Volume per atom and density of crystals of space group Pmm2

This table lists the volume per atom and density of 13 crystals of space group Pmm2. We calculate all values with PBEsol in VASP.

```
crystal	volume per atom (Å³)	density (g/cm³)
Cu3Au3Sn2	16.6	12.8
In3Ag5Sn4	21.5	8.7
Ga3SbAsP	23.6	5.1
MnFe3CoNiPt2	12.4	12.2
Si4GeC3	12.2	3.7
In3Ag3AuSb	21.1	9.7
Ir5Re3	14.2	22.2
Zr2HfTiN4	11.1	8.7
TiNbPb2O6	12.7	8.5
ScTi2TlS6	21.1	4.2
Ga6Sb3AsP2	24.5	5.2
Pb3SbP	33.8	7.6
Al4Co2NiIr	12.0	8.2
```

Across these crystals, the density and the volume per atom do not relate in any obvious pattern. Each density follows from two numbers: the mean atomic mass in u and the volume per atom in Å³. Their ratio, multiplied by 1.6605, gives g/cm³.